## Calculated minimum direct gaps of crystals that contain fluorine

For 8 crystals that contain fluorine we calculated the minimum direct gaps with LDA, running CP2K, and the results are summarised below. Before the calculations, the structures were relaxed using r2SCAN. The mean atomic mass follows from the formula alone and needs no calculation.

```
crystal  structure  minimum direct gap (eV)  mean atomic mass (u)
RbSbF6         R-3                    4.993                 40.15
NaScF4         P-6                    5.972                 23.99
K2SnF6       Fm-3m                    5.289                 34.54
GaInF6         R-3                    4.341                 37.32
AlF3          R-3c                    7.738                 20.99
K2PO3F        Pnma                    4.420                 25.17
SnPbF4      C222_1                    3.136                 66.98
NaMgF3        Pnma                    6.762                 20.86
```

The mean atomic mass generally runs against the minimum direct gap: where one is larger, the other is usually lower. Not every pair fits. RbSbF6 has a minimum direct gap of 4.993 eV and GaInF6 one of 4.341 eV, yet the mean atomic mass of RbSbF6 (40.15 u) is higher than that of GaInF6 (37.32 u).